We consider 14 crystals that contain gallium. Their Poisson's ratio and bulk modulus, given in the table, are results of MACE-MPA-0 calculations carried out in MACE.

```json
[
  {"crystal": "NbGaCo2", "structure": "P4/mmm", "Poisson's ratio": 0.331, "bulk modulus (GPa)": 182.3},
  {"crystal": "Al3Ga3In2N8", "structure": "P-4", "Poisson's ratio": 0.270, "bulk modulus (GPa)": 171.2},
  {"crystal": "ScAlGaIn3N6", "structure": "Cm", "Poisson's ratio": 0.301, "bulk modulus (GPa)": 123.7},
  {"crystal": "Ta12Ga3Ge", "structure": "Fm-3", "Poisson's ratio": 0.254, "bulk modulus (GPa)": 121.8},
  {"crystal": "La2ZnGaNi8", "structure": "P-6m2", "Poisson's ratio": 0.316, "bulk modulus (GPa)": 121.2},
  {"crystal": "AlGaBP3", "structure": "Imm2", "Poisson's ratio": 0.291, "bulk modulus (GPa)": 87.5},
  {"crystal": "Sc3HfAl2Ga2", "structure": "C2/m", "Poisson's ratio": 0.236, "bulk modulus (GPa)": 83.3},
  {"crystal": "Sc2AlGa", "structure": "Cmmm", "Poisson's ratio": 0.253, "bulk modulus (GPa)": 75.6},
  {"crystal": "AlGaAu", "structure": "P4mm", "Poisson's ratio": 0.426, "bulk modulus (GPa)": 69.1},
  {"crystal": "AlGaInSbAs2", "structure": "C2", "Poisson's ratio": 0.296, "bulk modulus (GPa)": 55.0},
  {"crystal": "BaSrAl7Ga", "structure": "Cm", "Poisson's ratio": 0.272, "bulk modulus (GPa)": 53.8},
  {"crystal": "Al3Ga2InSb6", "structure": "Pm", "Poisson's ratio": 0.292, "bulk modulus (GPa)": 48.9},
  {"crystal": "AlGaInSb3", "structure": "Pmn2_1", "Poisson's ratio": 0.294, "bulk modulus (GPa)": 46.2},
  {"crystal": "GaIn2Sb3", "structure": "P3m1", "Poisson's ratio": 0.304, "bulk modulus (GPa)": 43.2}
]
```

Among these crystals, AlGaAu has the highest Poisson's ratio and Sc3HfAl2Ga2 the lowest. No consistent connection between the bulk modulus and the Poisson's ratio can be discerned in these data. If we separate the 3 crystals that contain scandium from the rest, we find a mean Poisson's ratio of 0.263 for them and of 0.304 for the others.